We consider here 12 crystals of space group P2_1, whose volume per atom, lattice parameter c, minimum direct gap and formation energy were computed with r2SCAN in the unnamed code and are listed in the table that follows.

<table>
<tr><th>crystal</th><th>volume per atom (Å³)</th><th>c (Å)</th><th>minimum direct gap (eV)</th><th>formation energy (eV/atom)</th></tr>
<tr><td>NbAlO4</td><td>9.810</td><td>5.13</td><td>3.2</td><td>-2.9876</td></tr>
<tr><td>ZnH4SeN2</td><td>11.280</td><td>7.20</td><td>3.0</td><td>-0.2993</td></tr>
<tr><td>ZrHfO4</td><td>11.665</td><td>5.31</td><td>4.3</td><td>-3.7742</td></tr>
<tr><td>YTaO4</td><td>11.855</td><td>5.37</td><td>3.8</td><td>-3.4814</td></tr>
<tr><td>YNbO4</td><td>11.987</td><td>5.38</td><td>3.4</td><td>-3.3660</td></tr>
<tr><td>ZnTeH4N2</td><td>13.295</td><td>7.38</td><td>2.8</td><td>-0.2284</td></tr>
<tr><td>Ru4Si3Ge</td><td>13.345</td><td>6.74</td><td>0.3</td><td>-0.5512</td></tr>
<tr><td>TiSiN2O</td><td>14.038</td><td>5.65</td><td>2.9</td><td>-1.8929</td></tr>
<tr><td>HfSiN2O</td><td>15.493</td><td>5.93</td><td>4.2</td><td>-1.9912</td></tr>
<tr><td>ZrSiN2O</td><td>15.686</td><td>5.99</td><td>3.7</td><td>-1.9518</td></tr>
<tr><td>HfSiO4</td><td>20.106</td><td>7.83</td><td>5.3</td><td>-3.1903</td></tr>
<tr><td>TiSiO4</td><td>20.456</td><td>5.58</td><td>4.6</td><td>-3.0932</td></tr>
</table>

A higher formation energy tends to go with a smaller minimum direct gap in this table. The tendency does not hold for HfSiN2O and YNbO4. Although the formation energy of HfSiN2O is higher (-1.9912 eV/atom as against -3.3660 eV/atom), its minimum direct gap of 4.2 eV is larger than the 3.4 eV of YNbO4. Likewise, TiSiO4 has a higher formation energy than YTaO4 (-3.0932 eV/atom and -3.4814 eV/atom respectively), but the minimum direct gap of TiSiO4, at 4.6 eV, is larger than that of YTaO4, at 3.8 eV. The 9 crystals that contain oxygen have a mean minimum direct gap of 3.9 eV, the remainder one of 2.0 eV. The minimum direct gap ranges from 0.3 eV for Ru4Si3Ge to 5.3 eV for HfSiO4. In the series TiSiN2O 2.9 eV, ZrSiN2O 3.7 eV, HfSiN2O 4.2 eV, only one element changes, moving down a group of the periodic table, and the minimum direct gap rises at each step.